We list 12 crystals that contain sulfur in the table below. Each row shows the band gap, bulk modulus and Young's modulus of one crystal. These values were computed with r2SCAN+D3(BJ) in the unnamed code.

| crystal | band gap (eV) | bulk modulus (GPa) | Young's modulus (GPa) |
|---|---|---|---|
| Zn3CdS4 (P-43m) | 2.36 | 76.1 | 76.5 |
| Th2SeS5 (Pm) | 1.88 | 32.9 | 41.4 |
| H16C11S2 (P-1) | 1.83 | 12.0 | 10.1 |
| Zn3TeS2 (I-4m2) | 1.72 | 69.2 | 81.2 |
| Ga2SeS (P-6m2) | 1.64 | 33.3 | 51.6 |
| Al4Se3S (P3m1) | 1.52 | 31.8 | 47.8 |
| AsTeS2 (P1) | 1.11 | 8.2 | 11.7 |
| Zr3Se5S (Cm) | 0.70 | 34.5 | 58.5 |
| Bi2Se2S (R-3m) | 0.62 | 34.0 | 52.0 |
| Ti3TeS5 (Cm) | 0.19 | 40.2 | 59.2 |
| NiS2 (P6_3mc) | 0.00 | 55.0 | 73.1 |
| TiSn2Te2S4 (C2/m) | 0.00 | 26.1 | 42.4 |

The band gap does not follow the Young's modulus in any clear way here. Compare Ga2SeS with Bi2Se2S. Their Young's modulus is close, at 51.6 GPa and 52.0 GPa. Their band gap is clearly different, at 1.64 eV and 0.62 eV.